Minimum direct gaps calculated for crystals of three elements

The table lists the minimum direct gaps of 9 crystals of three elements, as calculated with PBEsol+D3(BJ) in SIESTA. All crystal structures had first been relaxed with r2SCAN before the values were calculated. The mean atomic mass given in the table is derived from the formula, not from the calculations.

```
crystal           mean atomic mass (u)  minimum direct gap (eV)
Cs2SnCl6 (Fm-3m)                    66                    2.580
KIO3 (R3m)                          43                    2.408
Si7PbC8 (F-43m)                     31                    1.496
InAlN2 (P-6m2)                      42                    1.425
Si7SnC8 (F-43m)                     26                    1.341
Si7GeC8 (F-43m)                     23                    1.331
Ga5As4P (Cm)                        68                    0.791
GaInP2 (P3m1)                       62                    0.666
GaInS3 (R3c)                        56                    0.404
```

Among the crystals listed, Cs2SnCl6 has the largest minimum direct gap, at 2.580 eV, and GaInS3 the smallest, at 0.404 eV. No systematic connection is found between the minimum direct gap and the mean atomic mass of the crystals listed.